Table 1 gives calculated values of density and density of states near the Fermi level for 8 crystals of space group P-4m2. The calculations used PBE and were run in VASP. Unlike the other columns, the mean atomic mass comes from the formula alone.

| crystal | density (g/cm³) | DOS within 0.2 eV of the Fermi level (states/eV per atom) | mean atomic mass (u) |
|---|---|---|---|
| HfTaO4 | 10.692 | 0.68 | 71 |
| Ti3V3Tl2C2 | 8.360 | 0.90 | 73 |
| TiTaO4 | 7.697 | 0.71 | 49 |
| V3C2F | 5.216 | 0.84 | 33 |
| Li2TiCoAs2 | 4.664 | 0.42 | 45 |
| AlSbAs2 | 4.339 | 0.35 | 75 |
| TiNbS4 | 3.995 | 0.67 | 45 |
| RbScFeN2 | 3.665 | 0.42 | 43 |

Crystals with a higher density of states near the Fermi level tend to have a higher density. One exception concerns V3C2F and HfTaO4. Of the two, V3C2F has the higher density of states near the Fermi level, at 0.84 states/eV per atom compared with 0.68 states/eV per atom. Its density of 5.216 g/cm³ is nevertheless lower than the 10.692 g/cm³ found for HfTaO4. HfTaO4 shows the highest density in the table, with 10.692 g/cm³. RbScFeN2 lies at the other end, with 3.665 g/cm³. The densities here are likely slightly too low. PBE usually gives volumes a little larger than measured.